Calculated linear thermal expansion coefficient at 300 K, shear modulus and bulk modulus of crystals of two elements

Listed here are 14 crystals of two elements together with their linear thermal expansion coefficient at 300 K, shear modulus and bulk modulus, each value having been calculated at the PET-OMAD-S level in UPET 0.3.1.

| crystal | linear thermal expansion at 300 K (×10⁻⁶/K) | shear modulus (GPa) | bulk modulus (GPa) |
|---|---|---|---|
| Ca2Pb (antifluorite) | 32 | 13.54 | 26.8 |
| CaPb (P4/mmm) | 16 | 18.38 | 31.0 |
| SrSn (Cmcm) | 18 | 20.10 | 33.4 |
| Li3Sb (Fm-3m) | 35 | 22.62 | 32.7 |
| PdTe (NiAs type) | 13 | 24.05 | 109.0 |
| ScTi (Pmma) | 6 | 25.91 | 67.3 |
| Al3Co (P4/mmm) | 17 | 39.89 | 107.8 |
| Ag3Pt (Cu3Au type) | 16 | 43.10 | 144.6 |
| Si5C (I-4m2) | 1 | 62.50 | 112.6 |
| AlRh (NiAs type) | 10 | 63.65 | 170.7 |
| ScIr (CsCl type) | 9 | 64.03 | 164.0 |
| NbAs (I4_1md) | 8 | 74.95 | 155.2 |
| Pt3Ir (Cu3Au type) | 7 | 99.65 | 295.3 |
| NbPt (Pmma) | 8 | 99.72 | 225.4 |

At the upper end of the range of linear thermal expansion coefficients at 300 K stands Li3Sb with 35 ×10⁻⁶/K, and at the lower end Si5C with 1 ×10⁻⁶/K. A higher shear modulus is usually accompanied by a smaller linear thermal expansion coefficient at 300 K in this table. Not every crystal fits. AlRh has a higher shear modulus than ScTi (63.65 GPa against 25.91 GPa), but a larger linear thermal expansion coefficient at 300 K (10 ×10⁻⁶/K against 6 ×10⁻⁶/K). NbPt and Si5C also run against the tendency: the shear modulus is higher for NbPt, at 99.72 GPa compared with 62.50 GPa, while the linear thermal expansion coefficient at 300 K of NbPt, 8 ×10⁻⁶/K, is larger than that of Si5C, 1 ×10⁻⁶/K.